**Point defects in crystals that contain magnesium: maximum shift of a host atom, maximum gap near the Fermi level and defect formation energy**

For 9 point defects in crystals that contain magnesium, maximum shift of a host atom, maximum gap near the Fermi level and defect formation energy were computed at the PBEsol level with VASP, as listed below.

```
crystal      crystal structure                                                                        defect  max. shift of a host atom (Å)  max. gap near the Fermi level (eV)  defect formation energy (eV)
MgZnO2                      Cm                                             Zn interstitial, cell of 37 atoms                          0.891                                1.29                          4.16
MgO                  rock salt                                              H interstitial, cell of 55 atoms                          0.102                                2.20                          3.73
KMgH3         cubic perovskite                                                   H vacancy, cell of 39 atoms                          0.032                                1.54                          1.38
MgCd4Te2Se3                 Cm                                   Te vacancy (next to 4 Cd), cell of 29 atoms                          0.857                                1.25                          2.30
Mg3SeS2                  I-4m2                                             Mg interstitial, cell of 31 atoms                          0.465                                2.13                          2.89
Mg2ZnO3                   Immm         Zn vacancy, +1.5% biaxial strain in the (001) plane, cell of 29 atoms                          0.177                                3.11                          4.88
Mg2HgTe2Se               I-4m2  Hg-on-Mg antisite, +2.4% biaxial strain in the (001) plane, cell of 30 atoms                          0.086                                0.62                          1.69
MgHfO3                     R3c                                                  Hf vacancy, cell of 39 atoms                          0.355                                4.49                         17.05
CaMgSi                    Pnma                                                  Si vacancy, cell of 23 atoms                          0.094                                0.26                          2.17
```

Of all entries, the Hf vacancy in MgHfO3 reaches the largest maximum gap near the Fermi level (4.49 eV), while the Si vacancy in CaMgSi has the smallest (0.26 eV). Crystals with a larger maximum gap near the Fermi level mostly have a higher defect formation energy as well. Compare the H vacancy in KMgH3 with the Te vacancy in MgCd4Te2Se3: maximum gap near the Fermi level 1.54 eV and 1.25 eV, defect formation energy 1.38 eV and 2.30 eV. Here the larger maximum gap near the Fermi level comes with the lower defect formation energy. For the remaining entries the mean maximum gap near the Fermi level is 1.16 eV, against 2.77 eV for the 4 that contain oxygen. The defects carry no charge. Each energy assumes atoms are exchanged with the pure elements.